## Table of volume per atom, formation energy and net spin moment per atom for crystals that contain germanium

For 8 crystals that contain germanium, the volume per atom, formation energy and net spin moment per atom given here come from PBEsol calculations run in VASP 6.6.1.

| crystal | volume per atom (Å³) | formation energy (eV/atom) | net moment per atom (μB) |
|---|---|---|---|
| ZnNi12Ge3 (Im-3m) | 10.9 | -0.29 | 0.10 |
| Nb3Co3Si2Ge (P-6) | 13.3 | -0.63 | 0.10 |
| VPdPt2Si2Ge2 (Pm) | 15.1 | -0.48 | 0.14 |
| Co3NiSiGe (Pm) | 10.8 | -0.40 | 0.20 |
| FeCoGe2 (P2_1) | 12.1 | -0.25 | 0.27 |
| Fe2GeN4 (spinel) | 9.1 | -0.06 | 0.57 |
| MnAg2GeSe4 (I-42m) | 20.6 | -0.06 | 0.62 |
| Mn2Cu2GeSb (Pmm2) | 14.7 | 0.09 | 0.89 |

A higher formation energy generally goes with a larger net spin moment per atom across these crystals. The tendency does not hold for ZnNi12Ge3 and VPdPt2Si2Ge2. With a higher formation energy (-0.29 eV/atom against -0.48 eV/atom), ZnNi12Ge3 still has a smaller net spin moment per atom (0.10 μB against 0.14 μB). The mean formation energy is -0.50 eV/atom for the 3 crystals that contain silicon and -0.11 eV/atom for all others. The formation energy of Mn2Cu2GeSb, 0.09 eV/atom, is the highest formation energy listed, while that of Nb3Co3Si2Ge, -0.63 eV/atom, is the lowest formation energy.